Below are the volume per atom, bulk modulus and Young's modulus of 11 crystals of space group Imm2, all computed with MACE-MPA-0 using MACE 0.3.16.

```
crystal    volume per atom (Å³)  bulk modulus (GPa)  Young's modulus (GPa)
KLaSb                    35.506               32.46                   40.4
BaMnPbSb                 32.300               35.58                   39.1
Si5Ge4C                  19.213               70.71                   90.2
TaNbAsP                  16.514              201.33                  284.8
Nb2AsP                   16.500              196.92                  256.2
TaNb3P4                  15.492              193.97                  283.7
Ga2B3P5                  14.610              102.23                  137.5
Al7CoW4                  14.580              151.87                  130.0
Zn6CuO7                  12.384              124.52                   92.9
HfTa2V2C5                10.641              308.61                  474.7
VWN2                      9.395              334.73                  376.8
```

The Young's modulus ranges from 39.1 GPa for BaMnPbSb to 474.7 GPa for HfTa2V2C5. A higher Young's modulus tends to go with a higher bulk modulus. KLaSb and BaMnPbSb are an exception. With 40.4 GPa against 39.1 GPa, KLaSb has the higher Young's modulus, yet its bulk modulus of 32.46 GPa is lower than the 35.58 GPa of BaMnPbSb. Averaged over the 3 crystals that contain tantalum, the Young's modulus is 347.7 GPa. For the others it is 145.4 GPa.